Films with (11-20) faces that contain palladium and their surface energy, mean nearest-neighbour distance and work function

The table below lists surface energy, mean nearest-neighbour distance and work function for 11 films with (11-20) faces that contain palladium. All values were calculated with PBEsol in GPAW.

| crystal | crystal structure | film | surface energy (J/m²) | mean nearest-neighbour distance (Å) | work function (eV) |
|---|---|---|---|---|---|
| AuPdSn2(11-20) | P-3m1 | 8.3 Å | 1.0 | 2.700 | 4.55 |
| FePdSi4(11-20) | R-3m | 3.8 Å | 1.6 | 2.314 | 4.77 |
| InAuPdSn(11-20) | P3m1 | 6.3 Å | 0.9 | 2.694 | 4.47 |
| In3Pd2(11-20) | P-3m1 | 6.8 Å | 1.0 | 2.716 | 4.43 |
| Ag3Pd(11-20) | P-6m2 | 8.5 Å | 1.4 | 2.731 | 4.37 |
| NiAuPdSn(11-20) | P3m1 | 4.0 Å | 1.1 | 2.511 | 4.69 |
| CoPd(11-20) | WC type | 4.0 Å | 2.2 | 2.392 | 4.78 |
| Y2PdPtBi2(11-20) | R3m | 9.4 Å | 1.2 | 2.781 | 3.62 |
| PdTeSe(11-20) | P3m1 | 5.8 Å | 0.7 | 2.514 | 4.97 |
| ZnAl4Pd(11-20) | R-3m | 6.2 Å | 1.3 | 2.535 | 4.51 |
| Al2Ga2PdGe(11-20) | R3m | 8.6 Å | 0.9 | 2.528 | 4.49 |

Crystals with a larger mean nearest-neighbour distance mostly have a smaller work function. It is a tendency, not a strict rule. Compare AuPdSn2(11-20) with Al2Ga2PdGe(11-20). AuPdSn2(11-20) has the larger mean nearest-neighbour distance of the two, 2.700 Å against 2.528 Å. Its work function is still larger, 4.55 eV against 4.49 eV. Likewise, PdTeSe(11-20) and FePdSi4(11-20) do not follow it. For mean nearest-neighbour distance, PdTeSe(11-20) comes out at 2.514 Å and FePdSi4(11-20) at 2.314 Å, so PdTeSe(11-20) has the larger mean nearest-neighbour distance. For work function, PdTeSe(11-20) gives 4.97 eV and FePdSi4(11-20) gives 4.77 eV, so the work function of PdTeSe(11-20) is larger. The mean nearest-neighbour distance of Y2PdPtBi2(11-20) is the largest here, 2.781 Å. The mean nearest-neighbour distance of FePdSi4(11-20) is the smallest, 2.314 Å.